**Distance to the site's neighbours and change in volume per atom of point defects in crystals that contain gallium**

The distance to the site's neighbours and change in volume per atom of 8 point defects in crystals that contain gallium were calculated with GFN1-xTB in tblite, and the results are collected in the following table.

```
crystal      crystal structure                      defect  mean distance to neighbours (Å)  change in volume (%)
Al5GaAs6                    Cm                      20% Pb                            2.798                 6.466
Al2Ga3As5                  R3m                      20% Sn                            2.676                 4.776
Al4GaP5                   Imm2  Ge-doped, cell of 30 atoms                            2.516                 1.046
Ga5InAs5P                 P3m1   S-doped, cell of 36 atoms                            2.481                 0.717
AlGa5As6                    Pm  Si-doped, cell of 24 atoms                            2.379                 0.313
GaAs                      Pa-3                    12.5% Ge                            2.602                 0.255
Al2Ga3SbAs4                R3m   P-doped, cell of 30 atoms                            2.428                -0.510
AlGa2AsP2                 Imm2   N-doped, cell of 30 atoms                            2.124                -3.350
```

The distance to the site's neighbours is largest for Al5GaAs6 with 20% Pb, at 2.798 Å, and smallest for N-doped AlGa2AsP2, at 2.124 Å. The distance to the site's neighbours and the change in volume per atom tend to rise together: where the distance to the site's neighbours is larger, the change in volume per atom is usually larger too. A case that runs against it is GaAs with 12.5% Ge, whose distance to the site's neighbours of 2.602 Å exceeds the 2.481 Å of S-doped Ga5InAs5P, while its change in volume per atom of 0.255 % is smaller than the value for S-doped Ga5InAs5P, 0.717 %. For the 3 crystals that contain phosphorus, the distance to the site's neighbours averages 2.374 Å, whereas the remaining crystals have a mean of 2.577 Å.